### Calculated maximum gap near the Fermi level, change in volume per atom and distance to the site's neighbours for gallium-doped crystals that contain nitrogen

For 9 gallium-doped crystals that contain nitrogen, we calculated the maximum gap near the Fermi level, change in volume per atom and distance to the site's neighbours with PBEsol, running VASP. Here is what came out.

```
crystal     crystal structure                      defect  max. gap near the Fermi level (eV)  change in volume (%)  mean distance to neighbours (Å)
YScInN3                  P3m1  Ga-doped, cell of 24 atoms                                0.99                 −1.93                            2.259
Sc2AlIn3N6                 Pm  Ga-doped, cell of 24 atoms                                1.92                 −0.64                            2.296
Sc3AlInN5                  Cm  Ga-doped, cell of 30 atoms                                1.42                 −0.89                            2.200
Ge2SiN4                  Imma  Ga-doped, cell of 28 atoms                                1.96                  1.97                            2.031
Si3Ge2SnN8                 C2  Ga-doped, cell of 28 atoms                                2.08                  2.13                            1.908
AlBN2                     R3m  Ga-doped, cell of 28 atoms                                2.99                  0.59                            1.871
GeN2                     Pa-3  Ga-doped, cell of 24 atoms                                2.14                  0.86                            2.054
BN                zinc blende  Ga-doped, cell of 54 atoms                                4.11                  3.12                            1.784
ScN                  P6_3/mmc  Ga-doped, cell of 32 atoms                                0.49                 −0.99                            2.138
```

The distance to the site's neighbours is largest for Ga-doped Sc2AlIn3N6 and smallest for Ga-doped BN, with values of 2.296 Å and 1.784 Å. On the whole, the maximum gap near the Fermi level goes down as the distance to the site's neighbours goes up, although some crystals may not fit the trend. A case that breaks the pattern is Ga-doped Sc2AlIn3N6 next to Ga-doped ScN. Its distance to the site's neighbours is larger, 2.296 Å compared with 2.138 Å, and still its maximum gap near the Fermi level is larger, 1.92 eV compared with 0.49 eV. Splitting the table, we find a mean distance to the site's neighbours of 2.223 Å for the 4 crystals that contain scandium and 1.930 Å for the others.